# Calculated Poisson's ratio, transverse speed of sound and density of crystals of three elements

For 10 crystals of three elements, the table shows the Poisson's ratio, transverse speed of sound and density. These were obtained from PET-MAD-S 1.6 calculations in UPET 0.3.1.

| crystal | structure | Poisson's ratio | transverse speed of sound (km/s) | density (g/cm³) |
|---|---|---|---|---|
| Al2CuAu | P2_1/m | 0.32 | 2.20 | 8.39 |
| SiGe3Sn2 | Imm2 | 0.26 | 2.52 | 5.12 |
| TiW3Ge8 | Pm | 0.23 | 3.15 | 10.32 |
| ZnGeN2 | R3m | 0.27 | 3.85 | 5.98 |
| CaSnSe2 | P4/mmm | 0.26 | 2.44 | 4.90 |
| AlWS4 | C2/m | 0.20 | 2.96 | 4.97 |
| Ti2Si3C5 | R3m | 0.26 | 5.54 | 3.49 |
| La3AlC | Pm-3m | 0.24 | 2.78 | 5.46 |
| CsK3F4 | Pm-3m | 0.28 | 2.33 | 3.17 |
| Zn2InN | Cmcm | 0.37 | 1.77 | 6.72 |

The data give no clear trend between the density and the transverse speed of sound. Of all crystals in the table, TiW3Ge8 has the highest density, at 10.32 g/cm³. The lowest density belongs to CsK3F4, at 3.17 g/cm³.